Calculated elastic constant C44 and mean nearest-neighbour distance of crystals of space group P-6m2

The table below lists the elastic constant C44 and mean nearest-neighbour distance I have calculated so far for 7 crystals of space group P-6m2, using PBE in SIESTA.

| crystal | C44 (GPa) | mean nearest-neighbour distance (Å) |
|---|---|---|
| TaVN2 | 226.60 | 2.14 |
| HfMoN2 | 170.72 | 2.21 |
| MgZnO2 | 88.76 | 2.04 |
| Li6CS | 22.36 | 2.19 |
| Li6SeC | 17.25 | 2.21 |
| Tl3Br2Cl | 8.49 | 3.34 |
| Li6TeC | 6.56 | 2.26 |

As far as I can see, the mean nearest-neighbour distance tends to run against the elastic constant C44: where the elastic constant C44 is higher, the mean nearest-neighbour distance is usually smaller. The trend fails for HfMoN2 and Li6CS. HfMoN2 leads in elastic constant C44, 170.72 GPa to 22.36 GPa, and yet its mean nearest-neighbour distance of 2.21 Å is larger than the 2.19 Å of Li6CS.